The table collects calculated density, formation energy and mean nearest-neighbour distance for 13 crystals that contain arsenic. The method was PET-OMAD-S, and the program UPET. Unlike the other columns, the mean atomic mass was not calculated but taken from the formula.

\begin{tabular}{lrrrrr}
\hline
crystal & structure & density (g/cm³) & formation energy (eV/atom) & mean nearest-neighbour distance (Å) & mean atomic mass (u) \\
\hline
BaSrPt2As2 & P-3m1 & 8.72 & -0.957 & 2.7671 & 127.5 \\
In2AsN & R3m & 6.20 & 0.121 & 2.2910 & 79.6 \\
In2AgAsSe2 & I-4m2 & 5.71 & -0.303 & 2.6119 & 95.1 \\
Ga2In3Sb3As2 & R3m & 5.57 & -0.081 & 2.6459 & 99.9 \\
Ga3In2SbAs4 & I-4m2 & 5.50 & -0.202 & 2.5408 & 86.0 \\
Cd2SiSnAs4 & Aem2 & 5.38 & -0.069 & 2.4491 & 83.9 \\
ZnGeAs2 & R3m & 5.28 & -0.075 & 2.4183 & 72.0 \\
AlGaAsN & P222\_1 & 4.79 & -0.393 & 2.0962 & 46.4 \\
ScAl2As3 & P-6m2 & 4.77 & -0.585 & 2.6301 & 53.9 \\
Al2Ga3SbAs4 & Imm2 & 4.75 & -0.293 & 2.4809 & 68.5 \\
Ca5Ga2As6 & Pbam & 4.34 & -0.970 & 2.6730 & 60.7 \\
Al2Ga2As3P & Pm & 4.21 & -0.391 & 2.4097 & 56.1 \\
Na3As & P6\_3/mmc & 2.40 & -0.401 & 2.9428 & 36.0 \\
\hline
\end{tabular}

As a rule, though not always, the crystals whose density is higher are also those whose mean atomic mass is higher. Compare AlGaAsN with Ca5Ga2As6. The density of AlGaAsN is 4.79 g/cm³, that of Ca5Ga2As6 4.34 g/cm³, and yet the mean atomic mass of AlGaAsN (46.4 u) is lower than that of Ca5Ga2As6 (60.7 u). The heavier atoms of Ca5Ga2As6 would by themselves make it denser than AlGaAsN. They occupy more space, however, at 23.225 Å³ per atom against 16.074 Å³, and this is what makes Ca5Ga2As6 the less dense crystal, because density is the mean atomic mass divided by the volume per atom. The density ranges from 2.40 g/cm³ for Na3As to 8.72 g/cm³ for BaSrPt2As2.